## Calculated density, formation energy and mean nearest-neighbour distance of crystals of space group Cmcm

The table below gives the density, formation energy and mean nearest-neighbour distance of 12 crystals of space group Cmcm, calculated with r2SCAN in the unnamed plane-wave code.

| crystal | density (g/cm³) | formation energy (eV/atom) | mean nearest-neighbour distance (Å) |
|---|---|---|---|
| Cu2O | 6.06 | -0.3945 | 1.86 |
| MgSnO3 | 5.87 | -2.1647 | 2.06 |
| Cu2S | 5.44 | -0.2158 | 2.20 |
| K2PbO3 | 4.91 | -1.3561 | 2.26 |
| Cu2Se | 6.40 | -0.0795 | 2.33 |
| Zr3AlN | 5.97 | -1.1052 | 2.40 |
| FeCo3Ge | 8.85 | -0.1463 | 2.45 |
| Cu2Te | 6.81 | 0.0876 | 2.49 |
| Ni2W | 13.79 | -0.0414 | 2.52 |
| ZrSi | 5.62 | -0.9871 | 2.59 |
| BaSe3 | 4.53 | -1.1835 | 2.60 |
| LaGa | 6.17 | -0.6944 | 2.93 |

Crystals with a higher density tend, on the whole, to have a higher formation energy as well. This does not hold for Zr3AlN and Cu2S. The density of Zr3AlN is higher, at 5.97 g/cm³ against 5.44 g/cm³, but its formation energy is lower, at -1.1052 eV/atom against -0.2158 eV/atom. At 13.79 g/cm³, the density of Ni2W is the highest in the table. That of BaSe3, at 4.53 g/cm³, is the lowest. Although the density of MgSnO3 and that of Zr3AlN are almost equal, at 5.87 g/cm³ and 5.97 g/cm³, their formation energy differs clearly: -2.1647 eV/atom against -1.1052 eV/atom. The density shows no steady trend down the group in the series Cu2O 6.06 g/cm³, Cu2S 5.44 g/cm³, Cu2Se 6.40 g/cm³, Cu2Te 6.81 g/cm³.